**Results for films with (110) faces: work function and density of states near the Fermi level**

For 9 films with (110) faces, the work function and density of states near the Fermi level come from calculations with LDA in Quantum ESPRESSO. The table collects them.

```
crystal        crystal structure                     film  work function (eV)  DOS within 0.2 eV of the Fermi level (states/eV per atom)
Cd3CuO4(110)                   –  14 Å, Cu at the surface               5.917                                                        0.3
TiAu4(110)                  I4/m                    9.1 Å               5.335                                                        0.7
NiO(110)                       –   9 Å, Ni at the surface               5.183                                                        0.8
CoOsSb4(110)                P2/m                    8.5 Å               4.838                                                        0.7
TiMo(110)                      –   9 Å, Ti at the surface               4.765                                                        1.6
WAs(110)                  I4_1md                    3.5 Å               4.736                                                        1.1
NaTl3Cd2(110)                  –   8 Å, Cd at the surface               4.168                                                        0.7
ZrHfC2(110)               P4/mmm                    6.9 Å               4.120                                                        0.2
NaTl(110)                      –   8 Å, Na at the surface               3.286                                                        0.6
```

The work function is largest for Cd3CuO4(110) (5.917 eV) and smallest for NaTl(110) (3.286 eV). The work function does not follow the density of states near the Fermi level in any clear way here.